Oxygen vacancies and their gap between filled and empty levels, defect formation energy and maximum shift of a host atom

Below, 10 oxygen vacancies are compared by their gap between filled and empty levels, defect formation energy and maximum shift of a host atom. Every entry is a calculated result, obtained with r2SCAN in VASP.

```
crystal     crystal structure                                               defect  gap between filled and empty levels (eV)  defect formation energy (eV)  max. shift of a host atom (Å)
Y3ScO6                     R3            O vacancy (site 1 of 2), cell of 29 atoms                                     1.500                           7.2                          0.100
NbAlO4               P2_12_12  O vacancy (next to 1 Al and 2 Nb), cell of 23 atoms                                     0.366                           6.7                          0.212
Ba3MgNb2O9              P-3m1           O vacancy (next to 2 Nb), cell of 29 atoms                                     0.000                           6.6                          0.070
K2ZrO3                   Pnma           O vacancy (next to 2 Zr), cell of 23 atoms                                     1.338                           6.6                          0.104
SiO2                     C2/c            O vacancy (site 3 of 5), cell of 23 atoms                                     5.494                           6.5                          0.220
ZnAl2O4                spinel                          O vacancy, cell of 27 atoms                                     3.093                           6.4                          0.454
MgZn4O5                  R-3m            O vacancy (site 1 of 3), cell of 39 atoms                                     0.745                           5.8                          0.131
CaCO3                    R-3c                          O vacancy, cell of 39 atoms                                     3.709                           5.0                          0.296
CdH2O2                      –                   O vacancy, sheet, cell of 34 atoms                                     3.074                           3.3                          1.219
SiGeO4                     Pc            O vacancy (site 4 of 4), cell of 23 atoms                                     4.846                           3.2                          0.517
```

The table shows a tendency for the maximum shift of a host atom to grow as the gap between filled and empty levels grows. The tendency does not hold for the O vacancy in SiO2 and the O vacancy in CdH2O2. Of the two, the O vacancy in SiO2 has the larger gap between filled and empty levels, at 5.494 eV compared with 3.074 eV. Its maximum shift of a host atom, however, is smaller: 0.220 Å compared with 1.219 Å.

The gap between filled and empty levels ranges from 0.000 eV for the O vacancy in Ba3MgNb2O9 to 5.494 eV for the O vacancy in SiO2. The O vacancy in ZnAl2O4 and the O vacancy in CdH2O2 have nearly the same gap between filled and empty levels, at 3.093 eV and 3.074 eV. Their maximum shifts of a host atom, however, differ clearly: 0.454 Å and 1.219 Å.

Only neutral defects are considered. The energies assume that atoms are exchanged with the pure elements.